The following table gives net spin moments per atom for 8 crystals of three elements, as calculated by FLEUR MaX-R8.1 at the PBEsol level. Before the property calculations, each structure was relaxed with PBE. The column for mean atomic mass is computed from the formula alone.

```json
[
  {"crystal": "TiAl2Ni", "structure": "I4/mmm", "net moment per atom (μB)": 0.14, "mean atomic mass (u)": 40.1},
  {"crystal": "ZrVN2", "structure": "P4/mmm", "net moment per atom (μB)": 0.31, "mean atomic mass (u)": 42.5},
  {"crystal": "Fe3Co2Ni7", "structure": "Pmmm", "net moment per atom (μB)": 1.32, "mean atomic mass (u)": 58.0},
  {"crystal": "Co4NiCu", "structure": "Cm", "net moment per atom (μB)": 1.20, "mean atomic mass (u)": 59.7},
  {"crystal": "Li2NdIn", "structure": "Heusler", "net moment per atom (μB)": 0.86, "mean atomic mass (u)": 68.2},
  {"crystal": "CoNiRu2", "structure": "P-6m2", "net moment per atom (μB)": 0.00, "mean atomic mass (u)": 79.9},
  {"crystal": "Co6AgIr", "structure": "P-6m2", "net moment per atom (μB)": 1.34, "mean atomic mass (u)": 81.7},
  {"crystal": "Cu3Pt2Ir", "structure": "P3m1", "net moment per atom (μB)": 0.07, "mean atomic mass (u)": 128.8}
]
```

Net spin moment per atom ranges from 0.00 μB for CoNiRu2 to 1.34 μB for Co6AgIr. No clear dependence of net spin moment per atom on mean atomic mass is apparent in these data. For the 4 entries that contain cobalt, the mean net spin moment per atom is 0.97 μB. It is 0.34 μB for all other entries.